Calculated densities of crystals of space group P3m1

The following table lists 10 crystals of space group P3m1 together with their densities, values that were obtained from MACE-MPA-0 calculations carried out in MACE. It should be kept in mind that the mean atomic mass is determined by the formula and is not an outcome of the calculations.

```
crystal,mean atomic mass (u),density (g/cm³)
Al3NiPt4,114.99,13.1
TiTeO,63.82,5.4
TaNb5N6,60.79,7.8
CrWMo2N4,60.47,10.4
SiGe2,57.78,4.3
AlIn3PN3,55.55,5.5
Zn3CdS4,54.60,4.2
MgZnCd4O6,52.94,5.7
MgCd2CoO4,46.51,5.3
Si4GeC,32.83,3.1
```

- Within this set, Al3NiPt4 has the highest density, at 13.1 g/cm³, whereas Si4GeC has the lowest density, at 3.1 g/cm³.
- As a rough tendency, rather than a strict rule, the density is higher for those crystals whose mean atomic mass is higher.
- SiGe2 runs against this tendency: its mean atomic mass of 57.78 u is higher than that of MgZnCd4O6 (52.94 u), yet its density, 4.3 g/cm³, is lower than the 5.7 g/cm³ found for MgZnCd4O6.
- Although the atoms of SiGe2 are heavier, it is the less dense of the two, because they take up more room, with a volume per atom of 22.47 Å³ against 15.39 Å³ for MgZnCd4O6.

Calculations of this kind cannot show whether all of these crystals can actually be made, and some of them exist only on paper.